## Results for crystals of space group Fm-3m: shear modulus and maximum atomic spin moment

The table that follows gives calculated values of shear modulus and maximum atomic spin moment for 9 crystals of space group Fm-3m. All calculations were run in the unnamed plane-wave code with PBEsol.

<table>
<tr><th>crystal</th><th>shear modulus (GPa)</th><th>max. spin moment of an atom (μB)</th></tr>
<tr><td>Ba2AlOsO6</td><td>98.1</td><td>1.101</td></tr>
<tr><td>Sr2ScRuO6</td><td>89.4</td><td>1.308</td></tr>
<tr><td>In2Co6CN</td><td>104.7</td><td>0.732</td></tr>
<tr><td>Sr2TiRuO6</td><td>101.1</td><td>1.116</td></tr>
<tr><td>SrMnF6</td><td>19.9</td><td>2.474</td></tr>
<tr><td>MnFe3</td><td>106.5</td><td>2.139</td></tr>
<tr><td>BaMnF6</td><td>15.8</td><td>2.484</td></tr>
<tr><td>Ni7Pd</td><td>100.5</td><td>0.742</td></tr>
<tr><td>MgMnF6</td><td>40.3</td><td>2.448</td></tr>
</table>

The highest shear modulus in the table, 106.5 GPa, belongs to MnFe3, whereas BaMnF6 has the lowest, 15.8 GPa. Where the maximum atomic spin moment is larger, the shear modulus is usually lower. A comparison of MnFe3 with Ba2AlOsO6 runs the other way. With 2.139 μB against 1.101 μB, the maximum atomic spin moment of MnFe3 is larger, while its shear modulus, 106.5 GPa against 98.1 GPa, is higher. Splitting the table, one finds a mean shear modulus of 25.3 GPa among the 3 crystals that contain fluorine and of 100.0 GPa among the others. Not all of these crystals need exist outside of calculation. Results of this kind leave open whether they can be made.